# Crystals of four elements: Debye temperature, volume per atom and formation energy

Consider 11 crystals of four elements. For each of them, Debye temperature, volume per atom and formation energy were calculated with SevenNet-l3i5, using SevenNet, and the results are collected in the table.

```
crystal      structure  elastic Debye temperature (K)  volume per atom (Å³)  formation energy (eV/atom)
InAg9SnSb         P4mm                            133                  19.6                      -0.004
Al2GaIn2P5         R3m                            365                  22.9                      -0.410
Sr2Sc2As2C       P-6m2                            259                  25.0                      -0.554
V2NiPt5Si8          Pm                            318                  14.4                      -0.613
Ti2Ta3NbN6       P-6m2                            517                  10.5                      -1.294
SiGePb2O8         C2/m                            463                  11.6                      -1.324
Zr2HfTiN4           C2                            571                  11.6                      -1.652
ZnAlInO4          Imma                            529                  11.5                      -2.006
Si2GeSnO8           C2                            336                  16.3                      -2.112
ScAl3Ga4O12         R3                            664                   9.8                      -2.449
Sr3Zr2SnO9      P4/mmm                            543                  14.5                      -2.858
```

The formation energy ranges from -2.858 eV/atom for Sr3Zr2SnO9 up to -0.004 eV/atom for InAg9SnSb. Next, set Debye temperature against formation energy. On the whole, the crystals with a higher Debye temperature are those with a lower formation energy. Compare Ti2Ta3NbN6 with Si2GeSnO8. With 517 K against 336 K, Ti2Ta3NbN6 has the higher Debye temperature, and still its formation energy is higher: -1.294 eV/atom against -2.112 eV/atom. Another exception appears with Al2GaIn2P5 and V2NiPt5Si8: Al2GaIn2P5 has the higher Debye temperature (365 K against 318 K), yet its formation energy is higher than that of V2NiPt5Si8 (-0.410 eV/atom against -0.613 eV/atom). Splitting the table helps. For the 5 crystals that contain oxygen, the mean formation energy is -2.150 eV/atom, and for the remaining ones it is -0.754 eV/atom.